Below are the Debye temperatures of 14 crystals that contain hydrogen. These were computed, not measured. We used PET-OMAD-S as run in UPET. No calculation was needed for the mean atomic mass. The formula fixed it.

| crystal | structure | mean atomic mass (u) | elastic Debye temperature (K) |
|---|---|---|---|
| AgHF2 | R-3m | 36.7 | 132 |
| K4HI3 | Pm-3m | 67.3 | 151 |
| K4HBr3 | Pm-3m | 49.6 | 195 |
| RbGaSbH | P3m1 | 69.5 | 210 |
| K4HCl3 | Pm-3m | 33.0 | 252 |
| BaGaGeH | P3m1 | 70.2 | 279 |
| Zn2AsH | P4/mmm | 51.7 | 305 |
| K2HF | P4/mmm | 24.6 | 317 |
| TiNbH4 | P4/mmm | 24.1 | 354 |
| KNaH2 | P4/mmm | 16.0 | 374 |
| NaHF2 | I4/mcm | 15.5 | 419 |
| Lu3TiH8 | Pm-3m | 48.4 | 440 |
| Na4HF3 | Pm-3m | 18.7 | 491 |
| NaLi3H4 | Pm-3m | 6.0 | 725 |

The Debye temperature ranged from 132 K for AgHF2 to 725 K for NaLi3H4. Mean atomic mass and Debye temperature tended to move in opposite directions. A higher mean atomic mass usually came with a lower Debye temperature. The tendency failed for BaGaGeH and AgHF2. BaGaGeH had a higher mean atomic mass (70.2 u against 36.7 u). But its Debye temperature of 279 K was higher than the 132 K of AgHF2. Down one group of the periodic table, the Debye temperature went down step by step: K4HCl3 252 K, K4HBr3 195 K, K4HI3 151 K.